Calculated maximum shift of a host atom, defect formation energy and outward shift of the neighbours of point defects in crystals that contain tungsten

Table below has 8 point defects in crystals that contain tungsten. Columns: maximum shift of a host atom, defect formation energy and outward shift of the neighbours. All values calculated with LDA in SIESTA.

\begin{tabular}{lrrrrr}
\hline
crystal & crystal structure & defect & max. shift of a host atom (Å) & defect formation energy (eV) & mean outward shift of neighbours (Å) \\
\hline
WMoSe2S2 & P-6m2 & Mo vacancy, cell of 23 atoms & 0.045 & 7.008 & 0.018 \\
WMoO4 & P-6m2 & Mo vacancy, cell of 23 atoms & 0.131 & 7.006 & 0.091 \\
TiWSeS3 & P3m1 & W vacancy, cell of 23 atoms & 0.371 & 5.084 & 0.002 \\
WSeS & Pm & S vacancy (site 1 of 4), cell of 23 atoms & 0.058 & 4.069 & -0.045 \\
Ir2RuWO8 & Cmm2 & O vacancy (site 2 of 4), cell of 23 atoms & 0.223 & 4.308 & -0.148 \\
WMoSe4 & P-6m2 & Mo vacancy, cell of 23 atoms & 0.066 & 5.156 & -0.066 \\
TaWS4 & – & W vacancy, sheet, cell of 35 atoms & 0.188 & 6.101 & 0.012 \\
WS2 & P6\_3/mmc & S vacancy, cell of 23 atoms & 0.051 & 3.706 & -0.041 \\
\hline
\end{tabular}

The defect formation energy of the Mo vacancy in WMoSe2S2 is the highest here, 7.008 eV. That of the S vacancy in WS2 is the lowest, 3.706 eV. Outward shift of the neighbours and defect formation energy tend to rise together here. There are exceptions. The S vacancy in WS2 and the O vacancy in Ir2RuWO8 go against this. Outward shift of the neighbours: -0.041 Å for the S vacancy in WS2, -0.148 Å for the O vacancy in Ir2RuWO8. Defect formation energy: 3.706 eV for the S vacancy in WS2, 4.308 eV for the O vacancy in Ir2RuWO8. So the S vacancy in WS2 has the larger outward shift of the neighbours but the lower defect formation energy. Average defect formation energy: 6.390 eV over the 3 crystals that contain molybdenum, 4.654 eV over all others. Defect energies are for atoms exchanged with the pure elements. The defects carry no charge.